**Exercise: comparing mean nearest-neighbour distance and formation energy across crystals of space group P-4m2**

We start from a table of 18 crystals of space group P-4m2. The columns give the mean nearest-neighbour distance and formation energy, which were obtained from PBE calculations run in VASP. The mean atomic mass listed here follows from the formula and does not depend on the calculations.

| crystal | mean atomic mass (u) | mean nearest-neighbour distance (Å) | formation energy (eV/atom) |
|---|---|---|---|
| Zr3HfSe8 | 90.3 | 2.69 | -1.0679 |
| Zr2TiNbO8 | 37.6 | 2.02 | -3.0125 |
| Sc2Fe3Ru3C2 | 58.5 | 2.13 | -0.2227 |
| LuAlHgC2 | 85.3 | 2.36 | 0.5935 |
| Pb3C | 158.4 | 2.58 | 0.8318 |
| FeNi3CuPt3 | 110.1 | 2.59 | -0.1456 |
| Ca2Sn2Pb3Sb | 132.6 | 3.40 | -0.3572 |
| LiInSnSb2 | 96.8 | 3.00 | -0.0522 |
| LiMg2In2Ni3 | 57.7 | 2.70 | -0.2251 |
| ZnBeS2 | 34.6 | 2.19 | -0.8963 |
| Zn2HgSn3P6 | 72.8 | 2.48 | -0.1121 |
| Al2Ga4Sb3P3 | 65.9 | 2.49 | -0.2504 |
| Hf3TiS8 | 70.0 | 2.50 | -1.2005 |
| MnFeCo2Ni4 | 57.9 | 2.49 | -0.0534 |
| AlGaIn2P4 | 56.3 | 2.45 | -0.3588 |
| GaIn3Pt2 | 134.1 | 2.75 | -0.4690 |
| HfTiSe4 | 90.4 | 2.63 | -0.8737 |
| Pb2SeS | 131.4 | 2.91 | -0.3768 |

Now compare mean atomic mass with mean nearest-neighbour distance. On the whole, the crystals with a higher mean atomic mass are also the ones whose mean nearest-neighbour distance is larger. Compare LuAlHgC2 and LiMg2In2Ni3. LuAlHgC2 has the higher mean atomic mass, 85.3 u against 57.7 u. But its mean nearest-neighbour distance, 2.36 Å, is smaller than the 2.70 Å of LiMg2In2Ni3. Pb3C and LiInSnSb2 also go against the tendency. The mean atomic mass of Pb3C is higher (158.4 u versus 96.8 u), and still the mean nearest-neighbour distance of Pb3C, at 2.58 Å, is smaller than that of LiInSnSb2, at 3.00 Å. Sc2Fe3Ru3C2 and LiMg2In2Ni3 are close in mean atomic mass (58.5 u and 57.7 u) and still differ clearly in mean nearest-neighbour distance (2.13 Å and 2.70 Å). Reading down the mean nearest-neighbour distance column, Ca2Sn2Pb3Sb has the largest value at 3.40 Å, and Zr2TiNbO8 has the smallest at 2.02 Å.